**Point defects in crystals that contain lead: maximum shift of a host atom, density of states near the Fermi level and outward shift of the neighbours**

This page collects calculated values of maximum shift of a host atom, density of states near the Fermi level and outward shift of the neighbours for 14 point defects in crystals that contain lead. All calculations were carried out in the unnamed plane-wave code with PBE.

```json
[
  {"crystal": "CdPbTe2", "crystal structure": "R-3m", "defect": "Pb-on-Te antisite, cell of 28 atoms", "max. shift of a host atom (Å)": 0.21, "DOS within 0.4 eV of the Fermi level (states/eV per atom)": 0.238, "mean outward shift of neighbours (Å)": 0.050},
  {"crystal": "Li7Pb2", "crystal structure": "Cmmm", "defect": "Li-on-Pb antisite (next to 13 Li and 1 Pb), cell of 36 atoms", "max. shift of a host atom (Å)": 0.12, "DOS within 0.4 eV of the Fermi level (states/eV per atom)": 0.240, "mean outward shift of neighbours (Å)": 0.050},
  {"crystal": "GePb3C2", "crystal structure": "P3m1", "defect": "Ge vacancy, cell of 23 atoms", "max. shift of a host atom (Å)": 0.72, "DOS within 0.4 eV of the Fermi level (states/eV per atom)": 0.283, "mean outward shift of neighbours (Å)": -0.334},
  {"crystal": "GePb2", "crystal structure": "I-4m2", "defect": "Ge-on-Pb antisite (next to 2 Ge and 2 Pb), cell of 30 atoms", "max. shift of a host atom (Å)": 0.23, "DOS within 0.4 eV of the Fermi level (states/eV per atom)": 0.295, "mean outward shift of neighbours (Å)": -0.224},
  {"crystal": "SiGe2Pb", "crystal structure": "P3m1", "defect": "Pb vacancy (next to 4 Ge), cell of 31 atoms", "max. shift of a host atom (Å)": 0.81, "DOS within 0.4 eV of the Fermi level (states/eV per atom)": 0.303, "mean outward shift of neighbours (Å)": -0.649},
  {"crystal": "Ge3Pb", "crystal structure": "P-4m2", "defect": "Pb vacancy, cell of 31 atoms", "max. shift of a host atom (Å)": 0.67, "DOS within 0.4 eV of the Fermi level (states/eV per atom)": 0.313, "mean outward shift of neighbours (Å)": -0.522},
  {"crystal": "BaNb2PbO6", "crystal structure": "P4/mmm", "defect": "O vacancy (site 2 of 2), cell of 29 atoms", "max. shift of a host atom (Å)": 0.49, "DOS within 0.4 eV of the Fermi level (states/eV per atom)": 0.323, "mean outward shift of neighbours (Å)": 0.026},
  {"crystal": "Na2Au2GePb", "crystal structure": "Cm", "defect": "Na vacancy (site 2 of 2), cell of 23 atoms", "max. shift of a host atom (Å)": 0.15, "DOS within 0.4 eV of the Fermi level (states/eV per atom)": 0.332, "mean outward shift of neighbours (Å)": -0.024},
  {"crystal": "SiGe4SnPb2", "crystal structure": "Amm2", "defect": "Si vacancy, cell of 31 atoms", "max. shift of a host atom (Å)": 1.05, "DOS within 0.4 eV of the Fermi level (states/eV per atom)": 0.378, "mean outward shift of neighbours (Å)": -0.613},
  {"crystal": "InPt5Pb", "crystal structure": "P4/mmm", "defect": "In-on-Pt antisite (12-fold site), cell of 28 atoms", "max. shift of a host atom (Å)": 0.12, "DOS within 0.4 eV of the Fermi level (states/eV per atom)": 0.410, "mean outward shift of neighbours (Å)": 0.015},
  {"crystal": "GaHg2PtPb2", "crystal structure": "R-3m", "defect": "Pb vacancy, cell of 23 atoms", "max. shift of a host atom (Å)": 0.45, "DOS within 0.4 eV of the Fermi level (states/eV per atom)": 0.426, "mean outward shift of neighbours (Å)": -0.154},
  {"crystal": "Pd3Pb2As", "crystal structure": "R-3m", "defect": "Pd-on-Pb antisite, cell of 24 atoms", "max. shift of a host atom (Å)": 0.30, "DOS within 0.4 eV of the Fermi level (states/eV per atom)": 0.478, "mean outward shift of neighbours (Å)": -0.075},
  {"crystal": "Ti2CdPb", "crystal structure": "I4/mmm", "defect": "Ti-on-Cd antisite, cell of 32 atoms", "max. shift of a host atom (Å)": 0.10, "DOS within 0.4 eV of the Fermi level (states/eV per atom)": 1.028, "mean outward shift of neighbours (Å)": -0.062},
  {"crystal": "Ti6GaPb", "crystal structure": "P-6m2", "defect": "Pb-on-Ti antisite (site 2 of 2), cell of 24 atoms", "max. shift of a host atom (Å)": 0.15, "DOS within 0.4 eV of the Fermi level (states/eV per atom)": 1.183, "mean outward shift of neighbours (Å)": 0.060}
]
```

The maximum shifts of a host atom range from 0.10 Å for the Ti-on-Cd antisite in Ti2CdPb to 1.05 Å for the Si vacancy in SiGe4SnPb2. In general, the outward shift of the neighbours falls as the maximum shift of a host atom rises, though not in every case. The Pb-on-Te antisite in CdPbTe2 and the Ti-on-Cd antisite in Ti2CdPb run counter to this tendency. The Pb-on-Te antisite in CdPbTe2 has the larger maximum shift of a host atom of the two, 0.21 Å against 0.10 Å, but a larger outward shift of the neighbours, 0.050 Å against -0.062 Å. Of the crystals in the table, 6 contain germanium. Their mean maximum shift of a host atom is 0.60 Å, while that of the rest is 0.24 Å.